The values in this table are distance to the site's neighbours and change in volume per atom for 9 point defects in crystals that contain antimony, calculated in UPET 0.3.1 at the PET-MAD-S 1.6 level.

```
crystal,crystal structure,defect,mean distance to neighbours (Å),change in volume (%)
MgNi2Sb,Heusler,"Ge-doped, cell of 32 atoms",2.5300,-1.5
Ga3In2Sb5,R3m,5% Ge,2.5310,-1.4
GaInSbAs,R3m,"Mg-doped, cell of 28 atoms",2.6683,-1.1
AlIn5Sb4As2,P3m1,"S-doped, cell of 48 atoms",2.7078,-1.0
AuSb2,Pa-3,12.5% Sn,2.8176,-1.0
Sb,R-3m,"Te-doped, cell of 32 atoms",3.2725,-0.2
In3Sb2P,P3m1,"Sn-doped, cell of 24 atoms",2.7456,0.6
Si3Sb4,I-43d,8.33% Ga,2.6836,0.7
AlGa3Sb4,Cm,"Pb-doped, cell of 32 atoms",2.8979,2.1
```

Of all the entries, Pb-doped AlGa3Sb4 comes out with the largest change in volume per atom (2.1 %) and Ge-doped MgNi2Sb with the smallest (−1.5 %). Crystals with a larger distance to the site's neighbours tend to have a larger change in volume per atom as well, though this is a tendency rather than a strict rule. AuSb2 with 12.5% Sn and Si3Sb4 with 8.33% Ga are a case where the trend breaks. Although AuSb2 with 12.5% Sn has the larger distance to the site's neighbours, at 2.8176 Å versus 2.6836 Å, its change in volume per atom is smaller, at −1.0 % versus 0.7 %. S-doped AlIn5Sb4As2 and Si3Sb4 with 8.33% Ga almost match in distance to the site's neighbours (2.7078 Å, 2.6836 Å), and still the change in volume per atom separates them clearly (−1.0 %, 0.7 %).